## Calculated formation energy and density of crystals that contain silicon

Calculated values of formation energy and density for 12 crystals that contain silicon follow. Method: PBE. Program: the unnamed code. Mean atomic mass is derived from composition and is not a calculated result. Calculations of this kind do not show whether all of these crystals can be made. Some exist only on paper.

```
crystal	structure	mean atomic mass (u)	formation energy (eV/atom)	density (g/cm³)
Si4Ge5Pb2C	P3m1	75.16	0.4199	5.439
Zr4Pd3PtSi3Ge	Pm	86.34	-1.0229	8.540
Ta2Si3Ge3C2	R3m	68.81	0.3161	7.078
Pt2Ru2Si3Ge	Pm	93.65	-0.5995	10.544
HfTiV2Si8	Cm	46.08	-0.3974	5.371
Ti4Ta2NbVSi8	Cmmm	57.62	-0.4129	6.396
TiCoPd3Si10	R3m	47.13	-0.2583	5.001
TiSi2	fluorite	34.68	0.1462	3.284
ZrSiGe2O8	P2/m	32.71	-2.1462	5.289
Zr2Hf2Si4Se3S	I4mm	76.73	-1.0684	6.895
Ni4IrSi10	Immm	47.19	-0.3999	5.667
NiSi	rock salt	43.39	0.0191	5.409
```

Density and mean atomic mass tend to rise together: a higher density mostly means a higher mean atomic mass. Against this, Ti4Ta2NbVSi8 has a higher density than Si4Ge5Pb2C (6.396 g/cm³ against 5.439 g/cm³) but a lower mean atomic mass (57.62 u against 75.16 u). Compared with Ti4Ta2NbVSi8, Si4Ge5Pb2C has heavier atoms yet a lower density. The cause is its larger volume per atom, 22.95 Å³ against 14.96 Å³. Crystals that contain germanium (5 in the table) average 7.378 g/cm³ in density, the remaining ones 5.432 g/cm³.